**Results for films that contain lead: ionisation energy and minimum direct gap**

I have now computed ionisation energy and minimum direct gap for 14 films that contain lead with LDA, running VASP 6.6.1, and the results are collected in the following table. All structures were relaxed beforehand with PBEsol, and I kept them fixed for the calculations reported here.

| crystal | crystal structure | film | ionisation energy (eV) | minimum direct gap (eV) |
|---|---|---|---|---|
| GeSnPbC(11-20) | P3m1 | 4.0 Å | 4.672 | 0.5 |
| SnPb4Se5(110) | I4/mmm | 12.1 Å | 4.448 | 0.6 |
| Pb5Te2Se3(100) | C2/m | 19.1 Å | 4.928 | 0.7 |
| Pb3SeS2(010) | Immm | 9.0 Å | 4.646 | 0.7 |
| Pb5TeSe2S2(100) | I4mm | 8.6 Å | 4.725 | 0.9 |
| GePbSeS(110) | Pmn2_1 | 7.6 Å | 4.499 | 0.9 |
| Pb5SeS4(010) | Immm | 11.9 Å | 4.632 | 1.0 |
| Pb2SeS(11-20) | R-3m | 4.2 Å | 5.018 | 1.8 |
| PbI2(001) | rutile | 4.7 Å | 6.299 | 2.5 |
| CaPbS2(11-20) | R-3m | 4.1 Å | 5.220 | 2.5 |
| PbSO3(010) | P2_1/m | 10.6 Å | 6.453 | 3.0 |
| PbClF(100) | P4/nmm | 8.1 Å | 6.952 | 3.7 |
| SnPbF4(001) | – | 8 Å, Sn at the surface | 6.627 | 4.0 |
| PbF2(001) | – | 8 Å, Pb at the surface | 6.728 | 4.5 |

- PbF2(001) comes out with the largest minimum direct gap in the table, 4.5 eV, while the smallest minimum direct gap, 0.5 eV, belongs to GeSnPbC(11-20).
- As far as I can see, the ionisation energy tends to follow the minimum direct gap: where the minimum direct gap is larger, the ionisation energy is usually higher too.
- The trend fails for Pb5SeS4(010) and Pb5Te2Se3(100). Pb5SeS4(010) leads in minimum direct gap, 1.0 eV to 0.7 eV, and yet its ionisation energy of 4.632 eV is lower than the 4.928 eV of Pb5Te2Se3(100).
- The mean minimum direct gap differs between the two groups, at 4.1 eV for the 3 crystals that contain fluorine and 1.4 eV for all others.